A table of net spin moment per atom and density for crystals of four elements

This table gathers calculated values of net spin moment per atom and density for 9 crystals of four elements. The calculations used PBE+D3(BJ) and were run in the unnamed plane-wave code.

\begin{tabular}{lrrr}
\hline
crystal & structure & net moment per atom (μB) & density (g/cm³) \\
\hline
VAsSe2S2 & P3m1 & 0.138 & 4.979 \\
NbVSnS6 & Cm & 0.109 & 4.362 \\
VReSeS3 & P3m1 & 0.062 & 6.751 \\
NaIn2CuI8 & P3m1 & 0.020 & 5.581 \\
ReMo3Se2S6 & P-6m2 & 0.039 & 6.385 \\
VMoTe2S2 & P3m1 & 0.124 & 6.325 \\
ReMoSeS3 & P3m1 & 0.045 & 7.219 \\
VSnSeS3 & P2\_1/m & 0.137 & 4.679 \\
MgTiP2S6 & C2 & 0.169 & 2.774 \\
\hline
\end{tabular}

The net spin moment per atom is largest for MgTiP2S6 (0.169 μB) and smallest for NaIn2CuI8 (0.020 μB). Crystals with a larger net spin moment per atom tend to have a lower density.

The trend does not hold for VReSeS3 and NaIn2CuI8. Although VReSeS3 has the larger net spin moment per atom (0.062 μB versus 0.020 μB), its density of 6.751 g/cm³ is higher than the 5.581 g/cm³ of NaIn2CuI8. The 3 crystals that contain rhenium have a mean net spin moment per atom of 0.049 μB, compared with 0.116 μB for the rest. Some of the crystals considered here exist only on paper, and calculations like these cannot show whether all of them can be made.